This table covers 10 arsenic-doped crystals. It shows the substitution energy and maximum gap near the Fermi level of each. The values were computed with rev-vdW-DF2, using VASP.

```
crystal    crystal structure                                                                defect  substitution energy (eV)  max. gap near the Fermi level (eV)
Sc2Ge2Te5              P-3m1                                            As-doped, cell of 36 atoms                     0.475                               0.531
WMoTeSe3                P3m1                                            As-doped, cell of 24 atoms                     0.494                               0.682
WMoTe3Se                P3m1                                            As-doped, cell of 24 atoms                     0.599                               0.335
ZnSnS2                  R-3m                                            As-doped, cell of 32 atoms                     1.458                               0.651
WMoSeS3                  R3m  As-doped, −1.5% biaxial strain in the (0001) plane, cell of 24 atoms                     1.561                               0.822
Sc2Ge2S5               P-3m1                                            As-doped, cell of 36 atoms                     1.697                               0.907
PbSe                    Cmcm                                            As-doped, cell of 24 atoms                     1.802                               0.517
W4SeS7                  P3m1                                            As-doped, cell of 36 atoms                     2.141                               0.642
ZnPbS2                   R3m                                            As-doped, cell of 28 atoms                     2.191                               0.426
WS2                 P6_3/mmc                                            As-doped, cell of 24 atoms                     2.209                               0.746
```

As-doped Sc2Ge2S5 has the largest maximum gap near the Fermi level in the table, at 0.907 eV. As-doped WMoTe3Se has the smallest, at 0.335 eV. The maximum gap near the Fermi level does not follow the substitution energy in any clear way here. Among the crystals here, 6 contain sulfur. For these, the maximum gap near the Fermi level averages 0.699 eV. For all others it averages 0.516 eV. A similar substitution energy does not mean a similar maximum gap near the Fermi level. As-doped ZnPbS2 and As-doped WS2 show this. Their substitution energies are 2.191 eV and 2.209 eV, their maximum gaps near the Fermi level 0.426 eV and 0.746 eV.

We treat neutral defects only. Atoms are exchanged with the pure elements in the energies given.